The table gives the density, mean nearest-neighbour distance and density of states near the Fermi level calculated for 9 crystals of three elements. The calculations were performed with VASP at the optB86b-vdW level.

| crystal | density (g/cm³) | mean nearest-neighbour distance (Å) | DOS within 0.2 eV of the Fermi level (states/eV per atom) |
|---|---|---|---|
| Pt4SiGe (C2/m) | 15.051 | 2.473 | 0.26 |
| YZrPt4 (F-43m) | 14.750 | 2.826 | 0.62 |
| Ta3CN2 (Amm2) | 13.820 | 2.097 | 0.23 |
| Hf2TiC3 (I4/mmm) | 10.407 | 2.221 | 0.14 |
| FeCo2Pd (P2/m) | 9.624 | 2.563 | 0.91 |
| GaNi4Ge3 (Im-3m) | 8.563 | 2.543 | 0.45 |
| ZrTi2N3 (I4/mmm) | 6.058 | 2.100 | 0.39 |
| ZrTiSi2 (P2/m) | 5.006 | 2.629 | 0.52 |
| Y3Mg2Al (P-3m1) | 3.745 | 3.183 | 0.98 |

Among the crystals considered, Y3Mg2Al has the largest mean nearest-neighbour distance, at 3.183 Å, while the smallest mean nearest-neighbour distance, 2.097 Å, is obtained for Ta3CN2. Crystals with a larger mean nearest-neighbour distance tend to have a higher density of states near the Fermi level as well. Contrary to this tendency, Pt4SiGe has a larger mean nearest-neighbour distance than ZrTi2N3 (2.473 Å against 2.100 Å), while its density of states near the Fermi level is lower (0.26 states/eV per atom against 0.39 states/eV per atom). For FeCo2Pd and GaNi4Ge3, the mean nearest-neighbour distance is practically identical, at 2.563 Å and 2.543 Å, whereas the density of states near the Fermi level differs markedly, at 0.91 states/eV per atom and 0.45 states/eV per atom.